**The electron affinity and mean nearest-neighbour distance of films with (100) faces**

This step of the workflow collects the electron affinity and mean nearest-neighbour distance of 19 films with (100) faces, each calculated with PBEsol using VASP.

```
crystal           crystal structure                     film  electron affinity (eV)  mean nearest-neighbour distance (Å)
Ca4Bi2O(100)                 I4/mmm                    9.4 Å                   2.824                                 2.67
MgSiO3(100)                    Pnma                    9.9 Å                   2.901                                 1.79
RbKS3(100)                   Cmc2_1                   11.0 Å                   3.236                                 2.51
Al2GaP3(100)                   Imm2                    3.9 Å                   3.818                                 2.29
LiLaBi2(100)                 P4/nmm                    4.5 Å                   3.862                                 2.93
Mg2SiGeO6(100)                    –  10 Å, Ge at the surface                   4.012                                 1.81
Ga5P4N(100)                    Imm2                    7.4 Å                   4.075                                 2.16
Ga2InAs2P(100)                I-4m2                    8.1 Å                   4.081                                 2.43
Al2Ga3Sb4As(100)               Imm2                    8.6 Å                   4.215                                 2.59
LaSbTe(100)                  P4/nmm                    8.7 Å                   4.223                                 3.04
Ga2InSb2P(100)                I-4m2                    8.5 Å                   4.337                                 2.53
HgTe(100)               zinc blende                   11.5 Å                   4.465                                 2.78
In5SbAs2P2(100)               I-4m2                    6.5 Å                   4.620                                 2.60
In5AsP2N2(100)                I-4m2                    5.9 Å                   4.692                                 2.31
Ga3SbAs2(100)                    C2                    6.2 Å                   4.774                                 2.48
AlGa2As2P(100)                I-4m2                    5.9 Å                   5.045                                 2.40
Zn2GeSn2O8(100)                C2/m                   10.4 Å                   5.335                                 1.94
ErTaO4(100)                   I-4m2                    4.0 Å                   5.601                                 1.95
CaHgF4(100)                    Cmmm                   10.9 Å                   6.085                                 2.24
```

At 6.085 eV, the electron affinity of CaHgF4(100) is the largest in this set, while Ca4Bi2O(100) has the smallest electron affinity, 2.824 eV. For these crystals, the electron affinity does not follow the mean nearest-neighbour distance in any clear way. A similar mean nearest-neighbour distance does not mean a similar electron affinity here. The mean nearest-neighbour distance is 2.51 Å for RbKS3(100) and 2.48 Å for Ga3SbAs2(100), while the electron affinity is 3.236 eV and 4.774 eV.